The table below lists the elastic constant C12, elastic constant C33 and lattice parameter a of 13 crystals of space group R3 that contain oxygen, all calculated with rigid-ion Morse in LAMMPS 22 Jul 2025.

```
crystal,C12 (GPa),C33 (GPa),a (Å)
CrFe3O6,163.3,347,4.9657
Ti2AlCuO6,142.0,352,4.9574
Zn4SiGeSn2O12,141.5,372,5.0485
CaSc2ZrO6,141.0,238,5.4627
MgZn3Si2Sn2O12,139.1,248,5.0559
Mg2ZrGeO6,135.6,232,5.1937
MgZn5O6,135.5,166,5.6400
ZrZn2GeO6,134.3,364,5.1079
Ti2ZnNiO6,132.5,283,5.0722
MgTiZnSnO6,120.6,239,5.1799
LiAlSn2O6,118.5,287,5.1884
ZrTiMn2O6,116.3,192,5.3244
Zr2FeCuO6,110.8,217,5.3011
```

Sorting the table by elastic constant C33 reveals a broad trend: crystals with a higher elastic constant C33 mostly have a smaller lattice parameter a. One pair that goes against it is Zn4SiGeSn2O12 and Ti2AlCuO6. Although Zn4SiGeSn2O12 has the higher elastic constant C33, 372 GPa compared with 352 GPa, its lattice parameter a of 5.0485 Å is larger than the 4.9574 Å of Ti2AlCuO6.